## Sheets that contain selenium and their interlayer binding energy, layer spacing and mean nearest-neighbour distance

Let's start with the table. It has 6 sheets that contain selenium, and the interlayer binding energy, layer spacing and mean nearest-neighbour distance for each come from calculations with rev-vdW-DF2 in CP2K.

| crystal | form | binding energy of the two layers (J/m²) | layer spacing (Å) | mean nearest-neighbour distance (Å) |
|---|---|---|---|---|
| GeSb2Se4 | turned 180°, Se over Se | 0.2141 | 14.204 | 2.805 |
| InSe | turned 180°, Se over a hollow | 0.2696 | 8.377 | 2.688 |
| GaInTeSe | parallel, Se over a hollow | 0.2513 | 8.359 | 2.664 |
| NbSe2 | turned 180°, Se over Se | 0.2737 | 6.938 | 2.624 |
| TaSeS | parallel, Se over S | 0.2825 | 6.776 | 2.517 |
| TiSeS | turned 180°, S over Se | 0.2600 | 6.449 | 2.466 |

Every crystal keeps its position whether you sort by layer spacing or by mean nearest-neighbour distance. Among these crystals, GeSb2Se4 has the largest mean nearest-neighbour distance, 2.805 Å, while TiSeS has the smallest, 2.466 Å.